### Table of elastic constant C11, volume per atom and elastic constant C12 for a set of crystals that contain aluminium

This report covers 13 crystals that contain aluminium. Their elastic constant C11, volume per atom and elastic constant C12 were obtained from MACE-MPA-0 calculations carried out in MACE 0.3.16 and are given in the following table.

| crystal | structure | C11 (GPa) | volume per atom (Å³) | C12 (GPa) |
|---|---|---|---|---|
| AlInBiP | P3m1 | 45.8 | 28.3 | 40.4 |
| Al3Te4 | Fd-3m | 66.1 | 28.3 | 43.0 |
| Al5Sb2As3 | R3m | 106.9 | 25.7 | 42.9 |
| Ba2AlOsS6 | Fm-3m | 107.6 | 22.0 | 55.3 |
| Al2Ga3As4N | R3m | 95.4 | 21.3 | 70.0 |
| AlGa4P5 | I-4 | 130.9 | 20.9 | 55.2 |
| TiAlMo | half-Heusler | 93.2 | 18.7 | 78.5 |
| Zr4AlCdC2 | P-6m2 | 213.9 | 17.9 | 84.8 |
| Al2Pt | P4/mmm | 232.9 | 17.6 | 46.1 |
| Al2Ni | antifluorite | 171.6 | 15.2 | 76.1 |
| AlCo2W | Heusler | 242.5 | 12.5 | 251.0 |
| CaAl2PbO6 | P4/mmm | 204.8 | 11.0 | 93.8 |
| AlNi3C | Pm-3m | 333.5 | 10.7 | 110.9 |

The values of elastic constant C11 are bounded by those of AlNi3C and AlInBiP, at 333.5 GPa and 45.8 GPa respectively. Crystals with a larger volume per atom tend to have a lower elastic constant C11, although the relation is not strict. Ba2AlOsS6 and TiAlMo form an exception: the larger volume per atom belongs to Ba2AlOsS6 (22.0 Å³, compared with 18.7 Å³), whereas its elastic constant C11 (107.6 GPa) is higher than that of TiAlMo (93.2 GPa).